## Table of bulk modulus, elastic constant C33 and elastic constant C13 for crystals that contain silver

The table lists the bulk modulus, elastic constant C33 and elastic constant C13 of 10 crystals that contain silver, calculated with PET-MAD-S 1.6 in UPET 0.3.1.

```
crystal,bulk modulus (GPa),C33 (GPa),C13 (GPa)
InAg2Au (P-3m1),83.36,137.15,72
CuAgSn (R3m),83.31,149.34,70
CuAgSn (I4/mmm),78.30,140.58,69
LaGa3Ag (I-4m2),75.54,118.72,57
InAg5 (R32),78.06,126.33,50
LiAl2AgS4 (I-4),54.48,71.68,47
Ag2HgSnSe4 (I-42m),46.84,53.87,44
Ca3Ag3AsP2 (P-62m),68.85,128.04,43
Ca3Ag3BiP2 (P-6),58.89,106.80,35
KAgBr2 (P-3m1),26.23,44.88,18
```

The bulk modulus is highest for InAg2Au (83.36 GPa) and lowest for KAgBr2 (26.23 GPa). Sorted by elastic constant C33, the crystals fall roughly into the same order by bulk modulus. A higher elastic constant C33 usually comes with a higher bulk modulus. Compare CuAgSn (R3m) (elastic constant C33 149.34 GPa, bulk modulus 83.31 GPa) with InAg2Au (elastic constant C33 137.15 GPa, bulk modulus 83.36 GPa). The elastic constant C33 is higher for CuAgSn (R3m), but the bulk modulus is lower, contrary to the tendency.